**Results on distance to the site's neighbours and gap between filled and empty levels for selenium-doped crystals that contain sulfur**

Below are the distance to the site's neighbours and gap between filled and empty levels of 17 selenium-doped crystals that contain sulfur. All values come from PBEsol calculations run in VASP 6.6.1.

```
crystal,crystal structure,defect,mean distance to neighbours (Å),gap between filled and empty levels (eV)
ZrS2,–,"Se-doped, sheet, cell of 36 atoms",2.684,0.97
CdHgS2,P6_3mc,"Se-doped, cell of 32 atoms",2.620,0.09
ZrSiS,Cmme,"Se-doped, +1.6% biaxial strain in the (110) plane, cell of 24 atoms",2.745,0.00
CaPbS2,R-3m,"Se-doped, cell of 28 atoms",2.956,1.58
MgIn2S4,I4_1/amd,"Se-doped, cell of 28 atoms",2.666,1.55
SnS2,–,"Se-doped, sheet, cell of 36 atoms",2.686,1.45
RuS2,Pa-3,"Se-doped, cell of 24 atoms",2.366,0.46
ZnS,P6_3mc,"Se-doped, cell of 48 atoms",2.413,2.02
Ag3PS4,Pmn2_1,"Se-doped, cell of 32 atoms",2.224,0.98
AlAgS2,I-42d,"Se-doped, cell of 32 atoms",2.498,1.78
BaS2,C2/c,"Se-doped, cell of 24 atoms",2.272,1.32
MgZn2S3,P3m1,"Se-doped, cell of 48 atoms",2.464,2.19
Li3NbS4,P-43m,"Se-doped, cell of 32 atoms",2.575,2.72
Cd2HgS3,P3m1,"Se-doped, cell of 36 atoms",2.625,0.18
Pt2SnS6,–,"Se-doped, sheet, cell of 27 atoms",2.616,1.37
LaCuSO,P4/nmm,"Se-doped, cell of 32 atoms",2.503,1.55
NaInS2,R-3m,"Se-doped, cell of 28 atoms",2.821,1.71
```

Ranked by gap between filled and empty levels, Se-doped Li3NbS4 stands at the top with 2.72 eV and Se-doped ZrSiS at the bottom with 0.00 eV. Here, distance to the site's neighbours seems unrelated to gap between filled and empty levels.